### Crystals that contain cadmium, calculated formation energy and longitudinal speed of sound

This memo covers 15 crystals that contain cadmium. Their formation energy and longitudinal speed of sound were calculated with UPET 0.3.1 using PET-MAD-S 1.6, and the results are tabulated below.

```
crystal           structure  formation energy (eV/atom)  longitudinal speed of sound (km/s)
Mg3CdTeSeS2            Pmm2                       -1.26                                4.55
Zn3CdSeS3                Cm                       -0.93                                4.70
Zn4CdSe2S3              R3m                       -0.90                                4.60
Cd4SeS3                P3m1                       -0.81                                3.95
Zn3CdTeSeS2              Cm                       -0.78                                4.23
Zn2CdHg2S5             Imm2                       -0.65                                3.92
MgCdSn3Se5               Cm                       -0.65                                3.10
Zn3Cd4Te7              Imm2                       -0.58                                3.35
Cd4HgTe4S              Imm2                       -0.52                                3.09
La3Cd2Hg              P-3m1                       -0.44                                2.89
Cd2Cu4Si2Te3Se5          Cm                       -0.28                                3.67
CdPt3            Cu3Au type                       -0.24                                3.72
CdPbAsP          I2_12_12_1                       -0.02                                3.60
CdSi4                  Fmmm                        0.39                                5.08
CdGeB4                 Pmmm                        0.55                                5.70
```

No clear trend links formation energy with longitudinal speed of sound across these crystals. CdGeB4 shows the highest formation energy in the table, at 0.55 eV/atom, whilst Mg3CdTeSeS2 shows the lowest, at -1.26 eV/atom. Splitting the table, the 7 crystals that contain sulfur give a mean formation energy of -0.84 eV/atom and the others -0.16 eV/atom.